# Crystals that contain vanadium and their calculated density, shear modulus and elastic constant C44

Listed here are 12 crystals that contain vanadium together with their density, shear modulus and elastic constant C44, which were computed with PET-OMat-S using UPET 0.3.1.

| crystal | structure | density (g/cm³) | shear modulus (GPa) | C44 (GPa) |
|---|---|---|---|---|
| V3Ga2WC2 | P3m1 | 8.4 | 116 | 142 |
| VIn3O6 | R3 | 6.5 | 59 | 58 |
| VCu4O4 | I-4 | 5.8 | 24 | 40 |
| VCoSi | half-Heusler | 5.8 | 96 | 97 |
| VGeSnC | P-4m2 | 5.7 | 18 | 21 |
| VCrP2 | P-3m1 | 5.4 | 129 | 221 |
| V3NiSi4 | R3 | 5.2 | 79 | 80 |
| TiVC | P3m1 | 5.1 | 60 | 36 |
| V2Al | P4_2/mnm | 5.1 | 65 | 59 |
| VZn2BO6 | R3 | 4.8 | 49 | 26 |
| VH2 | fluorite | 4.7 | 75 | 81 |
| Sc5VN6 | P-3m1 | 4.5 | 157 | 155 |

Within this set, knowing the density of a crystal says little about its shear modulus. Although the density of VCoSi (5.8 g/cm³) is almost equal to that of VGeSnC (5.7 g/cm³), their shear moduli differ markedly, at 96 GPa and 18 GPa.